Below are the calculated distance to the site's neighbours and change in volume per atom of 18 point defects in crystals that contain cadmium. The calculations used LDA as implemented in Quantum ESPRESSO.

\begin{tabular}{lrrrr}
\hline
crystal & crystal structure & defect & mean distance to neighbours (Å) & change in volume (\%) \\
\hline
ZnCd5Te6 & P3m1 & 20\% Sb & 3.0516 & -0.606 \\
MgCdTe2 & P4/mmm & In-doped, cell of 32 atoms & 2.9509 & 0.472 \\
Li4Mg3Cd & R-3m & 16.7\% Au & 2.9329 & -5.021 \\
Cd2AgAu & Heusler & 25\% Zn & 2.8123 & -0.426 \\
Cd5Te4S & R3m & 25\% Sb & 2.7577 & -1.284 \\
Zn3BeCd4Te8 & Pm & Ga-doped, cell of 32 atoms & 2.7253 & 0.973 \\
Cd6TeSe5 & R3 & Hg-doped, cell of 24 atoms & 2.6691 & 0.184 \\
CdHg2Te3 & C222 & Zn-doped, cell of 24 atoms & 2.6294 & -1.839 \\
ZnCdSeS & P3m1 & Sb-doped, −1.5\% biaxial strain in the (0001) plane, cell of 36 atoms & 2.6177 & 1.136 \\
Cd8Se7S & Pm & 7.14\% As & 2.5531 & -0.211 \\
ZnCd4Se5 & I-4m2 & 20\% P & 2.4945 & -2.863 \\
CdS & rock salt & Al-doped, cell of 32 atoms & 2.4749 & -0.902 \\
ZnCd3S4 & P3m1 & 25\% P, −2.4\% biaxial strain in the (0001) plane & 2.4489 & 1.274 \\
Zn5CdSe3S3 & P3m1 & 20\% Ga & 2.4029 & 3.642 \\
CdO & rock salt & Sb-doped, cell of 32 atoms & 2.3119 & 2.087 \\
MgZnCd2O4 & P3m1 & Ga-doped, cell of 32 atoms & 1.8628 & -1.682 \\
Zn3CdO4 & P3m1 & 8.33\% Al & 1.7989 & -0.295 \\
BeCdSeS & R3m & N-doped, cell of 28 atoms & 1.5781 & -3.415 \\
\hline
\end{tabular}

Among these crystals, Zn5CdSe3S3 with 20% Ga has the largest change in volume per atom, 3.642 %, and Li4Mg3Cd with 16.7% Au has the smallest, -5.021 %. The distance to the site's neighbours and the change in volume per atom vary largely independently of one another across the table.